**Calculated band gaps, crystals that contain chlorine**

This entry records the band gaps of 11 crystals that contain chlorine. The values came from HSE06 calculations run in Quantum ESPRESSO. Before these runs, the structures had been relaxed using PBEsol. Unlike the other columns, the mean atomic mass followed directly from the formula.

```
crystal,mean atomic mass (u),band gap (eV)
CaMgCl4 (P4/mmm),34,4.538
RbKTiCl6 (F-43m),43,3.458
BaCl2 (Pnma),69,6.274
K2PdCl4 (P4/mmm),47,3.116
Cs2BrCl (P4/mmm),95,5.904
Rb2HfCl6 (Fm-3m),62,5.066
BaCl2 (fluorite),69,6.896
BaSr3Cl8 (Pm-3m),57,6.554
CsCl (CsCl type),84,6.585
RbCl (rock salt),60,6.269
CuCl (rock salt),49,2.439
```

- The table showed a tendency for the mean atomic mass to be higher in crystals whose band gap was larger.
- Against this tendency, the mean atomic mass of CaMgCl4 (34 u) was lower than that of CuCl (49 u), even though CaMgCl4 had the larger band gap (4.538 eV against 2.439 eV).
- For BaSr3Cl8 and Cs2BrCl the tendency did not hold either. The band gap was 6.554 eV for BaSr3Cl8 and 5.904 eV for Cs2BrCl, so the band gap of BaSr3Cl8 was larger. The mean atomic mass was 57 u for BaSr3Cl8 and 95 u for Cs2BrCl, so the mean atomic mass of BaSr3Cl8 was lower.
- Averaged over the 3 crystals that contain barium, the band gap was 6.575 eV, against 4.672 eV for the rest.
- The band gap was largest for BaCl2 (fluorite) (6.896 eV) and smallest for CuCl (2.439 eV).